Fermi velocity and density of states near the Fermi level of elemental crystals

The table lists the Fermi velocity and density of states near the Fermi level of 17 elemental crystals, calculated with PBE in FLEUR. Before the calculations, the structures were relaxed using PBEsol.

```json
[
  {"crystal": "Pd", "structure": "P6_3/mmc", "mean Fermi velocity (×10⁵ m/s)": 2.4, "DOS within 0.2 eV of the Fermi level (states/eV per atom)": 2.15},
  {"crystal": "Sr", "structure": "hcp", "mean Fermi velocity (×10⁵ m/s)": 2.5, "DOS within 0.2 eV of the Fermi level (states/eV per atom)": 1.37},
  {"crystal": "Sr", "structure": "bcc", "mean Fermi velocity (×10⁵ m/s)": 2.9, "DOS within 0.2 eV of the Fermi level (states/eV per atom)": 1.14},
  {"crystal": "Pd", "structure": "fcc", "mean Fermi velocity (×10⁵ m/s)": 2.9, "DOS within 0.2 eV of the Fermi level (states/eV per atom)": 2.13},
  {"crystal": "Ni", "structure": "I4/mmm", "mean Fermi velocity (×10⁵ m/s)": 3.3, "DOS within 0.2 eV of the Fermi level (states/eV per atom)": 1.35},
  {"crystal": "Cs", "structure": "hcp", "mean Fermi velocity (×10⁵ m/s)": 5.1, "DOS within 0.2 eV of the Fermi level (states/eV per atom)": 1.28},
  {"crystal": "Ta", "structure": "hcp", "mean Fermi velocity (×10⁵ m/s)": 5.2, "DOS within 0.2 eV of the Fermi level (states/eV per atom)": 1.23},
  {"crystal": "Ga", "structure": "Cmce", "mean Fermi velocity (×10⁵ m/s)": 7.9, "DOS within 0.2 eV of the Fermi level (states/eV per atom)": 0.22},
  {"crystal": "Se", "structure": "Pmma", "mean Fermi velocity (×10⁵ m/s)": 11.2, "DOS within 0.2 eV of the Fermi level (states/eV per atom)": 0.50},
  {"crystal": "Zn", "structure": "P6/mmm", "mean Fermi velocity (×10⁵ m/s)": 12.6, "DOS within 0.2 eV of the Fermi level (states/eV per atom)": 0.31},
  {"crystal": "In", "structure": "hcp", "mean Fermi velocity (×10⁵ m/s)": 13.5, "DOS within 0.2 eV of the Fermi level (states/eV per atom)": 0.47},
  {"crystal": "Ag", "structure": "P6_3/mmc", "mean Fermi velocity (×10⁵ m/s)": 13.6, "DOS within 0.2 eV of the Fermi level (states/eV per atom)": 0.27},
  {"crystal": "Ge", "structure": "Pm-3m", "mean Fermi velocity (×10⁵ m/s)": 14.2, "DOS within 0.2 eV of the Fermi level (states/eV per atom)": 0.46},
  {"crystal": "Sn", "structure": "P6/mmm", "mean Fermi velocity (×10⁵ m/s)": 14.2, "DOS within 0.2 eV of the Fermi level (states/eV per atom)": 0.49},
  {"crystal": "Sb", "structure": "P6/mmm", "mean Fermi velocity (×10⁵ m/s)": 15.3, "DOS within 0.2 eV of the Fermi level (states/eV per atom)": 0.55},
  {"crystal": "Te", "structure": "Pm-3m", "mean Fermi velocity (×10⁵ m/s)": 15.5, "DOS within 0.2 eV of the Fermi level (states/eV per atom)": 0.57},
  {"crystal": "Al", "structure": "bcc", "mean Fermi velocity (×10⁵ m/s)": 16.1, "DOS within 0.2 eV of the Fermi level (states/eV per atom)": 0.42}
]
```

Al has the highest Fermi velocity (16.1 ×10⁵ m/s), while Pd (P6_3/mmc) has the lowest Fermi velocity (2.4 ×10⁵ m/s). Where the Fermi velocity is higher, the density of states near the Fermi level is mostly lower. For Te and Ga the order is different: Te has the higher Fermi velocity (15.5 ×10⁵ m/s versus 7.9 ×10⁵ m/s), while its density of states near the Fermi level (0.57 states/eV per atom) is higher than that of Ga (0.22 states/eV per atom).